### Maximum atomic spin moment and density of states near the Fermi level of point defects in crystals that contain niobium

This table lists the maximum atomic spin moment and density of states near the Fermi level of 10 point defects in crystals that contain niobium. All values were calculated with PBEsol in VASP 6.6.1.

\begin{tabular}{lrrrr}
\hline
crystal & crystal structure & defect & max. spin moment of an atom (μB) & DOS within 0.4 eV of the Fermi level (states/eV per atom) \\
\hline
Nb3CrS6 & P6\_322 & Cr vacancy, cell of 39 atoms & 2.6 & 0.331 \\
Ta2Nb2C3 & R3m & Mn-doped, cell of 28 atoms & 2.3 & 0.393 \\
Ti2NbAl9 & C2/m & Mn-doped, cell of 36 atoms & 2.1 & 0.359 \\
NbVO4 & P2\_1 & O vacancy (site 3 of 4), cell of 35 atoms & 1.8 & 0.463 \\
NbV3O8 & C2/m & W-doped, cell of 48 atoms & 1.4 & 0.520 \\
TiNbCN & R3m & Mn-doped, cell of 28 atoms & 0.9 & 0.397 \\
NbVIr2O8 & Pmmm & F-doped, cell of 24 atoms & 0.8 & 0.426 \\
TiTa2NbCo8 & P3m1 & 4.17\% Al & 0.6 & 1.380 \\
NbCo2Ni & P4/mmm & 25\% Zr & 0.5 & 0.807 \\
TiNbCo4 & F-43m & Sn-doped, cell of 24 atoms & 0.4 & 1.426 \\
\hline
\end{tabular}

The Cr vacancy in Nb3CrS6 has the largest maximum atomic spin moment in the table, at 2.6 μB. The smallest maximum atomic spin moment belongs to Sn-doped TiNbCo4, at 0.4 μB. As a rule, the maximum atomic spin moment is smaller where the density of states near the Fermi level is higher. This is a tendency, not a strict law.

The O vacancy in NbVO4 and Mn-doped TiNbCN are an example where the tendency fails: the density of states near the Fermi level of the O vacancy in NbVO4 is higher (0.463 states/eV per atom against 0.397 states/eV per atom), and still its maximum atomic spin moment, 1.8 μB, is larger than the 0.9 μB found for Mn-doped TiNbCN. On average, the maximum atomic spin moment is 0.5 μB for the 3 crystals that contain cobalt, and 1.7 μB for the rest.